Below are calculated elastic constant C13 and bulk modulus for 14 crystals of two elements. Method: SevenNet-0, program: SevenNet.

| crystal | structure | C13 (GPa) | bulk modulus (GPa) |
|---|---|---|---|
| NiAg | P4/mmm | 104 | 129 |
| Co3Cu | R-3m | 104 | 182 |
| FeB2 | P6/mmm | 198 | 245 |
| Th2Al | I4/mcm | 55 | 72 |
| PbBi | P4/mmm | 43 | 45 |
| Sn3N4 | P6_3/m | 63 | 103 |
| Si3Sn | R3m | 41 | 62 |
| Ag5Au4 | I4/mmm | 101 | 108 |
| CrB2 | P6/mmm | 206 | 294 |
| NbW2 | I4/mmm | 223 | 258 |
| Mg2Ag | I4/mmm | 48 | 52 |
| Ga2O3 | R-3c | 124 | 202 |
| Ag5Hg4 | I4/mmm | 57 | 62 |
| Al2Co | P-3m1 | 143 | 173 |

- Crystals with a higher bulk modulus mostly have a higher elastic constant C13 as well, though not in every case.
- This does not hold for Si3Sn and Mg2Ag, though: the bulk modulus of Si3Sn is higher (62 GPa compared with 52 GPa), yet its elastic constant C13 is lower than that of Mg2Ag (41 GPa compared with 48 GPa).
- The elastic constant C13 runs from 41 GPa for Si3Sn up to 223 GPa for NbW2.